The table below lists the density, formation energy and mean nearest-neighbour distance of 9 crystals of space group Pm-3m, as calculated with MACE-MPA-0 in MACE. No calculation is needed for the mean atomic mass, since it follows from the formula alone.

\begin{tabular}{lrrrr}
\hline
crystal & density (g/cm³) & mean atomic mass (u) & formation energy (eV/atom) & mean nearest-neighbour distance (Å) \\
\hline
Cd4S3O & 6.139 & 70.2 & -0.5440 & 2.67 \\
CaGa6 & 3.547 & 65.5 & 0.1553 & 2.63 \\
LaGa6 & 4.474 & 79.6 & 0.2104 & 2.59 \\
Y3GaN4 & 5.859 & 49.1 & -1.1722 & 2.40 \\
Sc3AlO & 3.477 & 35.6 & -1.5228 & 2.38 \\
Sc4C3N & 3.789 & 28.7 & -0.5924 & 2.33 \\
InNi3N & 8.658 & 61.0 & -0.0986 & 2.10 \\
PdCu3N & 8.889 & 62.2 & 0.1051 & 2.10 \\
Mn3GeC & 7.186 & 49.9 & -0.1379 & 2.09 \\
\hline
\end{tabular}

Comparing the columns shows that a higher formation energy mostly accompanies a higher mean atomic mass, even if the pattern has exceptions. The comparison between Cd4S3O and InNi3N departs from this pattern, since Cd4S3O has the higher mean atomic mass, 70.2 u against 61.0 u, while its formation energy is lower, -0.5440 eV/atom against -0.0986 eV/atom. The highest formation energy in this set belongs to LaGa6 (0.2104 eV/atom), and the lowest formation energy belongs to Sc3AlO (-1.5228 eV/atom).